### Results for crystals that contain chromium, volume per atom and density

This log entry collects the volume per atom and density of 18 crystals that contain chromium, calculated at the SevenNet-l3i5 level in SevenNet 0.13.0. Mean atomic mass comes from the chemical formula, not from the calculations.

```
crystal	mean atomic mass (u)	volume per atom (Å³)	density (g/cm³)
MgCr2O4 (Cmcm)	27.47	9.9	4.6
MnCrO4 (Cmmm)	28.49	9.9	4.8
CrMoB4 (P6/mmm)	31.86	8.2	6.4
MgCrPCl (Pmm2)	35.68	22.9	2.6
CrSi2 (P6_222)	36.06	11.9	5.0
ZrTi2Cr2N5 (R3m)	36.10	9.8	6.1
HfCrF6 (Fm-3m)	43.06	17.6	4.1
Zr4Cr3N7 (C2/m)	44.21	10.9	6.7
TaCrS4 (Cmmm)	60.20	18.6	5.4
CrCoGe (P6_3/mmc)	61.19	12.4	8.2
Cr6IrRuN2 (P4/mmm)	63.33	11.2	9.4
MgCr2Se4 (spinel)	63.45	22.2	4.7
CrWB2 (Amm2)	64.36	9.5	11.2
HfCr2WN4 (P3m1)	65.29	9.8	11.1
NbCr2WN2 (P4/nmm)	68.13	11.1	10.2
CrCuSe2 (R3m)	68.37	19.5	5.8
CrNiPdPt (P2/m)	103.05	13.6	12.6
LaCrSb3 (Pbcm)	111.24	25.9	7.1
```

CrNiPdPt has the highest density of the set, 12.6 g/cm³, while the lowest density is that of MgCrPCl, 2.6 g/cm³. Sorting by mean atomic mass roughly sorts by density as well, with a higher mean atomic mass usually meaning a higher density. Not every pair follows the tendency. The mean atomic mass of MgCr2Se4 is higher than that of CrMoB4 (63.45 u versus 31.86 u), while its density of 4.7 g/cm³ is lower than the 6.4 g/cm³ of CrMoB4. Heavier atoms, lower density: for MgCr2Se4 this comes from the larger volume per atom, 22.2 Å³ compared with 8.2 Å³ for CrMoB4. The mean atomic mass of Cr6IrRuN2 is 63.33 u, close to the 63.45 u of MgCr2Se4, yet the density is 9.4 g/cm³ for one and 4.7 g/cm³ for the other. Mean density: 10.8 g/cm³ for the 3 crystals that contain tungsten, 6.2 g/cm³ for all others.